Computed values of minimum direct gap, ionisation energy and electron affinity across films that contain nitrogen

Calculations with LDA in CP2K were carried out for 7 films that contain nitrogen. The table gives the resulting minimum direct gap, ionisation energy and electron affinity. All calculations were performed on structures that had been relaxed beforehand with PBE.

\begin{tabular}{lrrrrr}
\hline
crystal & crystal structure & film & minimum direct gap (eV) & ionisation energy (eV) & electron affinity (eV) \\
\hline
Ge3N4(0001) & P6\_3/m & 6.2 Å & 0.961 & 6.456 & 5.49 \\
AlGaInN3(11-20) & P3m1 & 6.6 Å & 1.076 & 5.755 & 4.70 \\
GaAlN2(100) & Pmn2\_1 & 4.8 Å & 1.521 & 5.749 & 4.23 \\
Al2Ga2PN3(11-20) & P3m1 & 5.0 Å & 1.408 & 5.408 & 4.31 \\
AlGaIn3As3N2(010) & Cm & 5.8 Å & 0.519 & 5.129 & 4.62 \\
Sc5PN4(001) & I4/m & 4.8 Å & 0.432 & 4.595 & 4.16 \\
Sc3Al2N5(010) & Immm & 8.9 Å & 0.620 & 4.276 & 3.66 \\
\hline
\end{tabular}

At the two ends of the range in electron affinity are Sc3Al2N5(010), with 3.66 eV, and Ge3N4(0001), with 5.49 eV. A larger electron affinity mostly goes together with a higher ionisation energy in this table. Not every pair follows the trend, however. AlGaIn3As3N2(010) has a larger electron affinity than GaAlN2(100), with 4.62 eV compared with 4.23 eV, but its ionisation energy of 5.129 eV is lower than the 5.749 eV of GaAlN2(100).